Crystals of space group P-43m, calculated band gaps

We calculated band gaps for 15 crystals of space group P-43m with MS2, using GPAW 26.7.0. The table gives the results. The crystal structures were relaxed beforehand with PBE. The mean atomic mass is derived from the formula rather than computed.

| crystal | band gap (eV) | mean atomic mass (u) |
|---|---|---|
| ZnCd3Te4 | 0.9 | 114.13 |
| GaIn3Sb4 | 0.0 | 112.65 |
| AlGa3Sb4 | 0.5 | 90.40 |
| ZnCd3Se4 | 0.9 | 89.81 |
| GaIn3As4 | 0.0 | 89.23 |
| Ga4SbAs3 | 0.2 | 78.18 |
| GaIn3P4 | 1.1 | 67.26 |
| Ga4As3P | 1.0 | 66.83 |
| NaSrIn3P4 | 0.5 | 64.33 |
| AlIn3P4 | 1.5 | 61.92 |
| NaCaIn3P4 | 0.8 | 59.05 |
| Li4InAg3S4 | 1.1 | 49.54 |
| KLi4Ag3S4 | 1.2 | 43.23 |
| NaLi4Ag3S4 | 1.3 | 41.88 |
| Al3InP4 | 2.1 | 39.96 |

Separating the 3 crystals that contain antimony gives a mean band gap of 0.2 eV for them and 1.0 eV for the rest. Crystals with a larger band gap mostly have a lower mean atomic mass. One exception is ZnCd3Te4 compared with Ga4SbAs3: its band gap is larger (0.9 eV against 0.2 eV), but its mean atomic mass is higher (114.13 u against 78.18 u).